**Sheets that contain selenium, computed mean nearest-neighbour distance and minimum direct gap**

This entry records calculated mean nearest-neighbour distance and minimum direct gap for 7 sheets that contain selenium. All values were obtained with r2SCAN as implemented in GPAW 26.7.0.

```
crystal     mean nearest-neighbour distance (Å)  minimum direct gap (eV)
Zr2Se3S3                                  2.438                     1.16
Ga6Te3SeS2                                2.454                     1.98
PtMoTeSe3                                 2.509                     0.36
TiPtTe2Se2                                2.545                     0.35
GeSe2                                     2.556                     0.73
SnSe2                                     2.715                     1.46
SbAsTeSe2                                 2.779                     0.98
```

Within this set, the minimum direct gap shows no evident dependence on the mean nearest-neighbour distance.